# Minimum optical phonon frequency, density of states near the Fermi level and lattice parameter a of crystals of space group P6/mmm that contain gallium: calculated values

The table lists the minimum optical phonon frequency, density of states near the Fermi level and lattice parameter a of 9 crystals of space group P6/mmm that contain gallium, as calculated at the PBEsol level with the unnamed plane-wave code.

```
crystal	min. optical phonon at Γ (cm⁻¹)	DOS within 0.2 eV of the Fermi level (states/eV per atom)	a (Å)
GaIr3Ge2	-130	0.46	5.449
ThGa2	39	0.24	4.220
SrGa2Pt3	49	0.26	5.614
GaRh3Ge2	-118	0.40	5.402
BaGa2	79	0.67	4.372
TiGa2	68	0.89	4.277
LaGa3Pd2	67	0.41	5.393
YGa2	35	0.42	4.164
GaCo3Ge2	126	0.83	4.958
```

The lattice parameter a ranges from 4.164 Å for YGa2 to 5.614 Å for SrGa2Pt3. From the values obtained, no clear connection between the minimum optical phonon frequency and the lattice parameter a is found. The minimum optical phonon frequency of TiGa2, 68 cm⁻¹, is close to that of LaGa3Pd2, 67 cm⁻¹. The lattice parameter a, however, is 4.277 Å for TiGa2 and 5.393 Å for LaGa3Pd2. A continuous increase of the lattice parameter a is found in the series GaCo3Ge2 4.958 Å, GaRh3Ge2 5.402 Å, GaIr3Ge2 5.449 Å, where one element is successively replaced by the one below it in the same group. In the table, imaginary phonon frequencies are given as negative values. Where such values occur, the structure is not stable in this form.